Table of density, static permittivity, lattice parameter a and electronic permittivity for crystals with the rock-salt structure

I ran PBE+D3 calculations in Quantum ESPRESSO 7.5 for 15 crystals with the rock-salt structure, and the table collects their density, static permittivity, lattice parameter a and electronic permittivity.

| crystal | density (g/cm³) | static relative permittivity | a (Å) | electronic relative permittivity |
|---|---|---|---|---|
| SrTe | 4.8 | 11.6 | 6.66 | 6.1 |
| CaTe | 4.4 | 12.6 | 6.33 | 6.8 |
| SrSe | 4.5 | 11.5 | 6.24 | 5.2 |
| SrS | 3.7 | 11.5 | 6.01 | 4.7 |
| LiI | 4.3 | 17.8 | 5.94 | 4.2 |
| CaSe | 3.8 | 12.0 | 5.91 | 5.7 |
| CaS | 2.6 | 11.7 | 5.67 | 5.0 |
| NaCl | 2.1 | 6.7 | 5.66 | 2.5 |
| KH | 1.5 | 8.0 | 5.64 | 2.7 |
| LiBr | 3.6 | 16.1 | 5.44 | 3.5 |
| MgS | 2.7 | 15.1 | 5.19 | 5.4 |
| LiCl | 2.1 | 13.8 | 5.08 | 3.0 |
| NaH | 1.5 | 9.0 | 4.75 | 3.1 |
| AlN | 4.1 | 18.8 | 4.05 | 5.2 |
| LiF | 2.7 | 9.1 | 3.99 | 2.1 |

Where the electronic permittivity is higher, the density is usually higher too. One exception is MgS: its electronic permittivity is higher than that of LiI (5.4 against 4.2), yet its density is lower (2.7 g/cm³ against 4.3 g/cm³). In the series CaS 2.6 g/cm³, CaSe 3.8 g/cm³, CaTe 4.4 g/cm³, only one element changes, moving down its group, and the density goes up every time.